This table contains 9 crystals of space group R3m. For each, the formation energy and maximum zone-centre phonon frequency without LO shift were calculated with MACE-MPA-0 in MACE.

| crystal | formation energy (eV/atom) | max. phonon at Γ, no LO shift (cm⁻¹) |
|---|---|---|
| AuSbTe2 | -0.107 | 137 |
| In2SbP | -0.125 | 277 |
| CdHgTeSe | -0.383 | 141 |
| CdSnTeSe | -0.388 | 124 |
| Al5As4P | -0.508 | 408 |
| Sc2Hf3BC4 | -0.641 | 631 |
| Sc4Al3N7 | -1.590 | 693 |
| BaAlInO4 | -2.260 | 722 |
| EuGdO2 | -2.936 | 333 |

In most cases, a higher formation energy goes with a lower maximum zone-centre phonon frequency without LO shift. Compared with CdSnTeSe, In2SbP has a higher formation energy (-0.125 eV/atom against -0.388 eV/atom) but a maximum zone-centre phonon frequency without LO shift that is higher (277 cm⁻¹ against 124 cm⁻¹). This pair runs against the tendency.